The table lists distance to the site's neighbours and density of states near the Fermi level for 19 lead-doped crystals, calculated with PBEsol in Quantum ESPRESSO.

| crystal | crystal structure | defect | mean distance to neighbours (Å) | DOS within 0.4 eV of the Fermi level (states/eV per atom) |
|---|---|---|---|---|
| GaB5As3P3 | P3m1 | Pb-doped, cell of 36 atoms | 2.5547 | 0.14 |
| AlGaSbP | R3m | Pb-doped, cell of 28 atoms | 2.7858 | 0.16 |
| InBi | zinc blende | Pb-doped, cell of 32 atoms | 3.0247 | 0.17 |
| PdPtGe | Amm2 | Pb-doped, cell of 27 atoms | 2.6995 | 0.22 |
| Ag | P6_3/mmc | Pb-doped, cell of 36 atoms | 2.9378 | 0.26 |
| LiHg | CsCl type | Pb-doped, cell of 32 atoms | 2.8936 | 0.30 |
| MnNiSb | half-Heusler | Pb-doped, cell of 24 atoms | 2.5821 | 0.30 |
| Li2AlAg | F-43m | Pb-doped, cell of 32 atoms | 2.8201 | 0.32 |
| Na3In2Ag | Fd-3m | Pb-doped, cell of 24 atoms | 3.2016 | 0.34 |
| SrAl2InAs | P3m1 | Pb-doped, cell of 30 atoms | 2.8614 | 0.35 |
| Ga2Pt | antifluorite | Pb-doped, cell of 24 atoms | 2.8817 | 0.37 |
| Mg | hcp | Pb-doped, cell of 36 atoms | 3.2061 | 0.38 |
| GaInTe2 | R-3m | Pb-doped, cell of 28 atoms | 3.1264 | 0.38 |
| TiO | NiAs type | Pb-doped, cell of 36 atoms | 2.4683 | 0.46 |
| MgNi2Sb | Heusler | Pb-doped, cell of 32 atoms | 2.7255 | 0.47 |
| Hf3Ru3As2P | P-6 | Pb-doped, cell of 27 atoms | 2.7368 | 0.47 |
| NiTe2 | CdI2 type | Pb-doped, cell of 27 atoms | 2.9169 | 0.58 |
| BaRh2As2 | I4/mmm | Pb-doped, cell of 25 atoms | 2.6839 | 0.62 |
| LaCuSi | P6_3/mmc | Pb-doped, cell of 24 atoms | 2.6221 | 0.63 |

Distance to the site's neighbours ranges from 2.4683 Å for Pb-doped TiO to 3.2061 Å for Pb-doped Mg. Sorting by density of states near the Fermi level leaves the distance to the site's neighbours without a clear pattern. For the 4 crystals that contain indium, the mean distance to the site's neighbours comes to 3.0535 Å. The remaining crystals give 2.7677 Å.